### Crystals of space group R-3m that contain oxygen: minimum optical phonon frequency and c-axis lattice thermal conductivity at 300 K

This table holds calculated minimum optical phonon frequency and c-axis lattice thermal conductivity at 300 K for 8 crystals of space group R-3m that contain oxygen. The method was PET-OMat-S, run in UPET.

| crystal | min. optical phonon at Γ (cm⁻¹) | c-axis lattice thermal conductivity at 300 K (W/(m K)) |
|---|---|---|
| KLaO2 | 83 | 2.19 |
| NaInO2 | -127 | 3.56 |
| KYO2 | 99 | 3.66 |
| Mg2ZnCdO4 | 85 | 3.95 |
| Mg3Zn2O5 | 87 | 4.77 |
| NaCoO2 | 182 | 10.22 |
| Al2CO | 144 | 11.04 |
| InCuO2 | 126 | 27.21 |

Here minimum optical phonon frequency and c-axis lattice thermal conductivity at 300 K mostly rise together. A higher minimum optical phonon frequency usually comes with a higher c-axis lattice thermal conductivity at 300 K. NaCoO2 is an exception. Its minimum optical phonon frequency is higher than that of InCuO2 (182 cm⁻¹ against 126 cm⁻¹). Yet its c-axis lattice thermal conductivity at 300 K is lower: 10.22 W/(m K) against 27.21 W/(m K). InCuO2 has the highest c-axis lattice thermal conductivity at 300 K in the table, at 27.21 W/(m K). KLaO2 has the lowest c-axis lattice thermal conductivity at 300 K, at 2.19 W/(m K). Some frequencies in the table are negative. By convention these are imaginary frequencies. Where one appears, the structure is not stable in this form.